For 12 point defects in crystals that contain tin, the distance to the site's neighbours and change in volume per atom were calculated with r2SCAN. The calculations were run in the unnamed code, and the results are collected in the table below.

```
crystal      crystal structure                      defect  mean distance to neighbours (Å)  change in volume (%)
Ag5HgSn2                    Pm                      10% Pb                           3.2290                 6.936
SnTe                 rock salt  Ga-doped, cell of 32 atoms                           3.1543                -1.766
SnSe                 rock salt  Li-doped, cell of 32 atoms                           2.9395                -1.181
ZrHfSn                   P-62m  Nb-doped, cell of 27 atoms                           2.8173                -0.635
NiCuPd4Sn2                Pmmm                    6.25% Pt                           2.7783                 0.070
GeSn                      P3m1  In-doped, cell of 24 atoms                           2.7155                -0.571
Ba3SnO                   Pm-3m   N-doped, cell of 40 atoms                           2.6959                 0.683
Si3Ge6SnPb2               P31m  Sb-doped, cell of 36 atoms                           2.6329                 0.060
Cu2ZnSnSe4                 I-4  Ag-doped, cell of 32 atoms                           2.5692                -0.979
Ge2Sn2C                     Cm                      25% In                           2.2515                -1.238
Ge2Sn                     P3m1   B-doped, cell of 24 atoms                           2.2190                -3.806
CdSnO3                     R32  Nb-doped, cell of 40 atoms                           2.0165                 0.933
```

There is no discernible relation between the distance to the site's neighbours and the change in volume per atom in these data. The distance to the site's neighbours ranges from 2.0165 Å for Nb-doped CdSnO3 to 3.2290 Å for Ag5HgSn2 with 10% Pb. Averaged over the 4 crystals that contain germanium, the distance to the site's neighbours is 2.4547 Å. The remaining crystals average 2.7750 Å.